**The bulk modulus and minimum optical phonon frequency of crystals with the antifluorite structure**

The table below lists the calculated bulk modulus and minimum optical phonon frequency of 15 crystals with the antifluorite structure, obtained with PET-OMAD-S in UPET 0.3.1.

\begin{tabular}{lrr}
\hline
crystal & bulk modulus (GPa) & min. optical phonon at Γ (cm⁻¹) \\
\hline
Rb2Te & 12 & 71.4 \\
Rb2Se & 14 & 77.2 \\
K2Pt & 10 & 95.9 \\
K2Te & 13 & 103.1 \\
Cd2Si & 64 & 104.2 \\
K2Se & 16 & 115.8 \\
Zn2Si & 86 & 132.8 \\
Na2Te & 19 & 133.5 \\
Ca2Ge & 33 & 156.1 \\
Ga2Pt & 124 & 169.4 \\
Ca2Si & 42 & 186.7 \\
Pd2Si & 174 & 195.7 \\
Na2O & 49 & 237.7 \\
Li2Te & 28 & 252.5 \\
Al2Cu & 99 & 260.1 \\
\hline
\end{tabular}

Among these crystals, Pd2Si has the highest bulk modulus at 174 GPa, while K2Pt has the lowest at 10 GPa. The minimum optical phonon frequency and the bulk modulus tend to rise together, with a higher minimum optical phonon frequency generally accompanied by a higher bulk modulus. Still, there are departures from the trend, such as Li2Te and Zn2Si. Here Li2Te has the higher minimum optical phonon frequency, at 252.5 cm⁻¹ against 132.8 cm⁻¹, while its bulk modulus is lower, at 28 GPa against 86 GPa. Although Zn2Si and Na2Te are almost identical in minimum optical phonon frequency (132.8 cm⁻¹ versus 133.5 cm⁻¹), they differ noticeably in bulk modulus (86 GPa versus 19 GPa).